The table lists 17 point defects in crystals that contain arsenic together with their outward shift of the neighbours, maximum shift of a host atom and maximum gap near the Fermi level. All values were calculated with PBEsol in VASP.

```
crystal      crystal structure                                                                      defect  mean outward shift of neighbours (Å)  max. shift of a host atom (Å)  max. gap near the Fermi level (eV)
Al5InAs6                    Cm                                  Al vacancy (site 3 of 5), cell of 35 atoms                                -0.241                           0.60                                 1.1
Al4Sb3As                    Cm                                         Sb-on-As antisite, cell of 32 atoms                                 0.151                           0.16                                 0.9
AlGaInAs3                   Cm                                  Al vacancy (site 2 of 2), cell of 23 atoms                                -0.262                           0.62                                 0.2
Al3AsP2                   P3m1                         Al vacancy (next to 3 As and 1 P), cell of 23 atoms                                -0.188                           0.21                                 0.8
AlInAsP                    R3m      Al vacancy, −1.5% biaxial strain in the (0001) plane, cell of 27 atoms                                -0.583                           2.19                                 1.0
Ga6AsP5                   P3m1                                  Ga vacancy (site 6 of 6), cell of 35 atoms                                -0.331                           0.37                                 0.5
AlGaSbAs                  P3m1                                         As-on-Sb antisite, cell of 36 atoms                                -0.141                           0.14                                 0.3
Ga8SbAs6P                 Pmm2                            P-on-As antisite (site 3 of 3), cell of 32 atoms                                -0.071                           0.07                                 0.4
Al5GaAs2P4                  Cm                        As vacancy (next to 2 Al and 2 Ga), cell of 35 atoms                                -0.276                           0.44                                 0.6
Ga6As5P                   P3m1                            P-on-As antisite (site 1 of 5), cell of 36 atoms                                -0.068                           0.07                                 0.6
AlGa2As2P                 Imm2                                         Ga-on-Al antisite, cell of 30 atoms                                -0.004                           0.01                                 1.2
In4SbAs2P                 Pmm2                                                Sb vacancy, cell of 31 atoms                                -0.281                           0.68                                 0.2
Al2Ga2InAs5                R3m                        As vacancy (next to 1 Ga and 3 In), cell of 29 atoms                                -0.325                           0.52                                 0.4
AlGa4As4P                  R3m                            P-on-As antisite (site 4 of 4), cell of 30 atoms                                -0.066                           0.07                                 0.8
AlIn4AsP4                  R3m                            P-on-In antisite (site 4 of 4), cell of 30 atoms                                -0.084                           0.15                                 0.3
ZnSiAs2             I2_12_12_1  Zn-on-Si antisite, −1% biaxial strain in the (100) plane, cell of 32 atoms                                 0.046                           0.10                                 0.8
Mg2SiSnAs4                  C2  Si-on-Sn antisite, −3% biaxial strain in the (110) plane, cell of 32 atoms                                -0.225                           0.25                                 1.1
```

The outward shift of the neighbours is largest for the Sb-on-As antisite in Al4Sb3As (0.151 Å) and smallest for the Al vacancy in AlInAsP (-0.583 Å). Most crystals with a larger outward shift of the neighbours have a smaller maximum shift of a host atom. This is a tendency, not a strict rule. Not every pair fits. Compare the Sb-on-As antisite in Al4Sb3As (outward shift of the neighbours 0.151 Å, maximum shift of a host atom 0.16 Å) with the P-on-As antisite in Ga8SbAs6P (outward shift of the neighbours -0.071 Å, maximum shift of a host atom 0.07 Å). The outward shift of the neighbours is larger for the Sb-on-As antisite in Al4Sb3As, and yet the maximum shift of a host atom is larger. For the outward shift of the neighbours, a mean of -0.296 Å holds for the 6 crystals that contain indium, and a mean of -0.107 Å for the others.